The table holds calculated refractive index and band gap for 7 crystals that contain gallium. The method was r2SCAN+D3(BJ), and the program was the unnamed code. The atomic positions and cells had already been relaxed with r2SCAN. Unlike the other values, the mean atomic mass follows directly from the formula.

```
crystal    structure  long-wavelength refractive index  mean atomic mass (u)  band gap (eV)
TaNbGa2O8         Cm                               2.0                    45            4.2
GaInTeS2          Cc                               2.4                    75            2.1
LiGaSiSe4        I-4                               2.3                    60            3.1
GaAuSiSe4        I-4                               2.8                    87            1.5
Ga2TeS2       I4_1md                               2.4                    66            2.5
TaGaO4          C2/m                               2.0                    52            4.7
GaCuSiSe4        I-4                               2.7                    68            1.9
```

Crystals with a higher refractive index mostly have a smaller band gap. Take the 3 crystals that contain selenium. Their refractive index is 2.6 on average. The remaining crystals average 2.2.